Using PET-OMAD-S in UPET 0.3.1, mean nearest-neighbour distance and transverse speed of sound were calculated for 19 crystals that contain tantalum, and the table gives the results.

```
crystal             structure  mean nearest-neighbour distance (Å)  transverse speed of sound (km/s)
Ta2NbCN2                   Pm                               2.0888                             3.658
Ta2Ru3MoSi3              Amm2                               2.4716                             3.188
TaNb3BiAsP2                Pm                               2.5718                             2.817
BaTaO3       cubic perovskite                               2.2061                             3.251
TaMoN2                   Pmm2                               2.1854                             3.719
TaNbRu2Sb2              P-4m2                               2.6507                             2.399
HfTa6C7                  Immm                               2.2209                             3.318
TaCu                   P4/mmm                               2.7264                             2.138
Ta2Nb4N3                 C2/m                               2.1396                             3.178
TaV2              cubic Laves                               2.6352                             2.127
TaNbSb4                  P2/m                               2.8387                             2.681
YTaSe4                   P2/c                               2.5577                             1.853
Ta2Nb2VN5                C2/m                               2.1343                             3.259
ScTaO4                   P2/c                               1.9533                             3.199
Ta2Nb3WC6                C2/m                               2.1985                             3.433
TaNb3N4                  Pmm2                               2.1883                             4.331
Ta2NbRu3               P4/mmm                               2.6839                             2.217
TaNbC2                 P4/nmm                               2.2023                             3.619
Ta2NbC3                 P-3m1                               2.2140                             3.459
```

- Crystals with a higher transverse speed of sound mostly have a smaller mean nearest-neighbour distance, though not without exceptions.
- Compare TaNbC2 with ScTaO4: TaNbC2 has the higher transverse speed of sound, 3.619 km/s against 3.199 km/s, and still its mean nearest-neighbour distance (2.2023 Å) is larger than that of ScTaO4 (1.9533 Å).
- The transverse speed of sound hardly separates Ta2Ru3MoSi3 (3.188 km/s) from ScTaO4 (3.199 km/s). Their mean nearest-neighbour distance, however, does: 2.4716 Å for Ta2Ru3MoSi3 and 1.9533 Å for ScTaO4.
- TaNbSb4 shows the largest mean nearest-neighbour distance here (2.8387 Å), ScTaO4 the smallest (1.9533 Å).